The table below gives the band gap and density of 8 crystals of space group P-6 that contain nitrogen. All values were obtained from PBE calculations carried out in VASP 6.6.1.

```
crystal       band gap (eV)  density (g/cm³)
TaCrN2                0.000             10.5
ZrTa2Nb2MoN6          0.000              9.6
TiTa2Nb2MoN6          0.000              9.5
Hf3Si3N8              2.246              6.3
Ge3Sn3N8              0.555              5.5
V3In3N8               0.162              4.7
Zr3Si3N8              2.086              4.0
Ti3Si3N8              1.912              3.3
```

The band gap grows with each step down the group in the series Ti3Si3N8 1.912 eV, Zr3Si3N8 2.086 eV, Hf3Si3N8 2.246 eV, in which all other elements are kept the same. A higher density is, on the whole, accompanied by a smaller band gap. Hf3Si3N8 and V3In3N8 depart from this pattern: with 6.3 g/cm³ against 4.7 g/cm³, Hf3Si3N8 has the higher density, yet its band gap of 2.246 eV is larger than the 0.162 eV found for V3In3N8.